Calculated maximum gap near the Fermi level and distance to the site's neighbours of point defects in crystals that contain sulfur

The values of maximum gap near the Fermi level and distance to the site's neighbours in this table are calculated, not measured. They come from PBE runs in CP2K for 10 point defects in crystals that contain sulfur.

```
crystal,crystal structure,defect,max. gap near the Fermi level (eV),mean distance to neighbours (Å)
NaLuS2,R-3m,"K-doped, cell of 28 atoms",2.4,3.02
KYSO,Pmm2,12.5% Cl,1.7,2.80
WSeS,–,"25% As, sheet",1.4,2.57
WMoS4,–,"16.7% In, sheet",0.7,2.58
WTeS,–,"25% Sb, sheet",0.7,2.80
WSBr,F-43m,25% Te,0.3,2.83
PtSnS,P2_13,25% I,0.2,2.79
CuAgS,Pnma,25% Cd,0.2,2.60
Pb2TeS,R-3m,"C-doped, −1.5% biaxial strain in the (0001) plane, cell of 28 atoms",0.2,2.73
SnPbTeS,R3m,"Ga-doped, cell of 28 atoms",0.2,2.87
```

The distance to the site's neighbours is largest for K-doped NaLuS2, with 3.02 Å. It is smallest for WSeS with 25% As, with 2.57 Å. These data show no clear trend of distance to the site's neighbours with maximum gap near the Fermi level.